The 9 point defects in crystals that contain manganese in the table below were calculated with SevenNet-0 in SevenNet, and for each we give the distance to the site's neighbours and change in volume per atom.

```
crystal   crystal structure                                                             defect  mean distance to neighbours (Å)  change in volume (%)
Mn2Al5               P4/mbm                                                           12.5% Zn                             2.72                  1.75
LaMnSi2                Cmcm  Ba-doped, −1% biaxial strain in the (010) plane, cell of 32 atoms                             3.28                  1.38
Mn3Si                 Fm-3m                                                             25% Ge                             2.48                  0.99
MnZn5O6                P3m1                                                           6.67% Ga                             1.91                  0.77
MnAlIn                 Fmmm                                                             25% Ge                             2.78                  0.49
MnRhAs                P-62m                                                           11.1% Cu                             2.53                  0.27
Mn3O4              I4_1/amd                                          N-doped, cell of 28 atoms                             1.98                 -0.35
MgMnO2                 C2/m                                         Fe-doped, cell of 32 atoms                             2.21                 -0.76
Mn3NiTe4               P2/m                                                             25% Sb                             2.77                 -3.04
```

The change in volume per atom and the distance to the site's neighbours vary largely independently of each other across the table. Mn2Al5 with 12.5% Zn has the largest change in volume per atom in the table, at 1.75 %, and Mn3NiTe4 with 25% Sb has the smallest change in volume per atom, at -3.04 %.